Calculations with PET-OMAD-S in UPET supplied the maximum zone-centre phonon frequency without LO shift and density for the 15 crystals of space group P-43m listed here.

```
crystal    max. phonon at Γ, no LO shift (cm⁻¹)  density (g/cm³)
HfTi3Se8                                    246              6.2
B3SbN4                                      859              5.2
In7Au4Pd                                    160             10.5
Cu3AsS4                                     318              4.6
Ta4GeC3                                     683             10.9
Na3LiCl4                                    311              1.7
HfTi3C4                                     681              5.7
Rb4TiSe4                                    326              3.7
Mg3Cu3Sb4                                   233              5.2
Cu3AsSe4                                    212              5.8
Mg3Cu3P4                                    358              3.7
SiGeP8C4                                   1369              0.8
Al3SbAs4                                    331              4.2
HfNb3C4                                     704              7.4
Ta4Ge3C                                     648              9.5
```

Of all the entries, SiGeP8C4 shows the highest maximum zone-centre phonon frequency without LO shift and In7Au4Pd the lowest: 1369 cm⁻¹ against 160 cm⁻¹. No consistent connection between density and maximum zone-centre phonon frequency without LO shift can be read from these values.